## Band gap and lattice parameter a of crystals of space group P-3m1 that contain sulfur

For 8 crystals of space group P-3m1 that contain sulfur, the band gap and lattice parameter a given below were calculated with optB86b-vdW using VASP.

| crystal | band gap (eV) | a (Å) |
|---|---|---|
| NbSeS | 0.000 | 3.389 |
| WSnS4 | 0.000 | 3.375 |
| ReWS4 | 0.000 | 3.173 |
| Pb3Se2S | 0.351 | 4.306 |
| Hf3Se2S4 | 0.525 | 3.653 |
| MoSeS | 0.679 | 3.233 |
| WSeS | 0.831 | 3.234 |
| La2SO2 | 3.028 | 4.039 |

The table shows no clear relation between lattice parameter a and band gap.